The table lists the change in volume per atom and maximum gap near the Fermi level of 18 point defects in crystals that contain indium, calculated with PBEsol in VASP 6.6.1.

```
crystal      crystal structure                                             defect  change in volume (%)  max. gap near the Fermi level (eV)
AlIn3N4                   P3m1                         Ti-doped, cell of 32 atoms                  -0.9                                 0.4
In2SiGeO7                   Cm                                           16.7% Mg                  -0.8                                 2.5
AlInP2                   P-4m2                         Si-doped, cell of 32 atoms                  -0.7                                 1.0
GaInP2                    P3m1                                             25% Cd                  -0.7                                 0.7
Al2In3As3P2                 Cm                                            11.1% S                  -0.2                                 0.7
AlInAs2                  P-4m2  12.5% Cd, +2.4% biaxial strain in the (001) plane                   0.0                                 0.6
Ga2InN3                 P6_3mc                                            5.56% C                   0.5                                 0.5
AlGaIn2O6                P-6m2                         Si-doped, cell of 40 atoms                   0.7                                 1.7
AlInAsP                    R3m                         Ge-doped, cell of 28 atoms                   0.9                                 0.8
Al3In5AsP7                  Cm                                             10% Pb                   1.2                                 0.3
Al5InN6                   P3m1                                           6.67% Ge                   1.2                                 0.6
Na3In2CoO6                C2/m                                            16.7% N                   1.4                                 0.3
ScAlIn2N4                   Pm                                              25% O                   1.7                                 0.4
In2O3                     R-3c                          W-doped, cell of 30 atoms                   2.1                                 0.7
AlInB4N6                    Cm                         Si-doped, cell of 36 atoms                   2.7                                 2.3
YScInN3                   Imm2                          S-doped, cell of 30 atoms                   3.1                                 1.2
AlGaInN3                  P3m1                                             25% Cd                   3.2                                 0.8
Sc3In2N5                  R-3m                                              20% S                  10.4                                 0.3
```

At 10.4 %, Sc3In2N5 with 20% S showed the largest change in volume per atom of the table. Ti-doped AlIn3N4 showed the smallest change in volume per atom, at -0.9 %. Comparing change in volume per atom with maximum gap near the Fermi level for these crystals gave no clear tendency in either direction. Averaged over the 3 crystals that contain scandium, the change in volume per atom was 5.1 %. For the remaining crystals the mean was 0.7 %.